## Table of bulk modulus, Debye temperature and density for crystals of 5 elements

The values in this table are calculated bulk modulus, Debye temperature and density for 16 crystals of 5 elements, obtained with SevenNet-0+D3(BJ) as implemented in SevenNet.

| crystal | structure | bulk modulus (GPa) | elastic Debye temperature (K) | density (g/cm³) |
|---|---|---|---|---|
| ScTaSiGeO8 | I-4m2 | 215 | 585 | 5.7 |
| YSc3Al4In4N12 | P3m1 | 179 | 538 | 6.0 |
| Mg4Zr2SiSnN8 | P1 | 134 | 496 | 4.2 |
| Ba4Zr2HfPbO12 | I4/mmm | 144 | 456 | 7.1 |
| Y4AlGaIn4N10 | P2/m | 163 | 431 | 6.9 |
| YScTaNbO8 | P2 | 122 | 401 | 6.0 |
| CaHfTiPbO6 | Pm | 113 | 365 | 7.1 |
| BaMgAg2P2O8 | P-3m1 | 96 | 361 | 5.3 |
| Al2In4AsPN4 | Cm | 87 | 282 | 5.4 |
| Mg2ZnCd2HgO6 | Cm | 105 | 277 | 6.1 |
| ZnAlGaSiAs4 | I-4 | 67 | 273 | 4.6 |
| AlGa2InSbAs3 | P3m1 | 54 | 216 | 5.1 |
| AlGa2InSbAs3 | R3m | 54 | 216 | 5.1 |
| Ba2Sr4SnPbO2 | P-4m2 | 44 | 208 | 5.6 |
| Zn2BeCdTe2Se2 | Cmm2 | 56 | 195 | 5.5 |
| Zn2CdHgTe2Se2 | Cmm2 | 49 | 151 | 6.2 |

The Debye temperature and the bulk modulus tend to rise together: a higher Debye temperature usually goes with a higher bulk modulus. Mg4Zr2SiSnN8 and Y4AlGaIn4N10 go against this tendency. The Debye temperature of Mg4Zr2SiSnN8 is higher (496 K against 431 K), yet its bulk modulus is lower: 134 GPa against 163 GPa. Of the crystals, 3 contain scandium. Their mean Debye temperature is 508 K, compared with 302 K for the remainder.